The table below lists the bulk modulus, minimum optical phonon frequency and maximum zone-centre phonon frequency without LO shift of 8 crystals that contain silver. I calculated all values with SevenNet-l3i5 in SevenNet.

| crystal | bulk modulus (GPa) | min. optical phonon at Γ (cm⁻¹) | max. phonon at Γ, no LO shift (cm⁻¹) |
|---|---|---|---|
| LaTiAgO4 (I4mm) | 132.4 | 51 | 671.14 |
| TaCuAg2Te4 (P-42m) | 15.3 | 26 | 189.96 |
| ZrCrAgSe4 (P2/m) | 44.7 | 19 | 254.85 |
| Al5Cu2Ag2Rh (Cm) | 109.1 | 66 | 347.89 |
| GaNiAgPd (Cm) | 130.4 | 54 | 225.83 |
| CuAg2Sb (Pmm2) | 74.4 | 27 | 138.28 |
| MgMnCo2Ag2 (P2_1/m) | 103.7 | 60 | 298.65 |
| ZnAg2SiS4 (Pmn2_1) | 58.7 | 32 | 494.40 |

Of all the crystals in the table, LaTiAgO4 has the highest bulk modulus, 132.4 GPa. The lowest bulk modulus, 15.3 GPa, belongs to TaCuAg2Te4. Crystals with a higher bulk modulus mostly turn out to have a higher minimum optical phonon frequency as well. The tendency does not hold for LaTiAgO4 compared with Al5Cu2Ag2Rh. Although the bulk modulus of LaTiAgO4 is higher (132.4 GPa against 109.1 GPa), its minimum optical phonon frequency, 51 cm⁻¹, is lower than the 66 cm⁻¹ of Al5Cu2Ag2Rh.

Keep in mind that calculations of this sort leave open whether all of these crystals can be made, and some exist only on paper.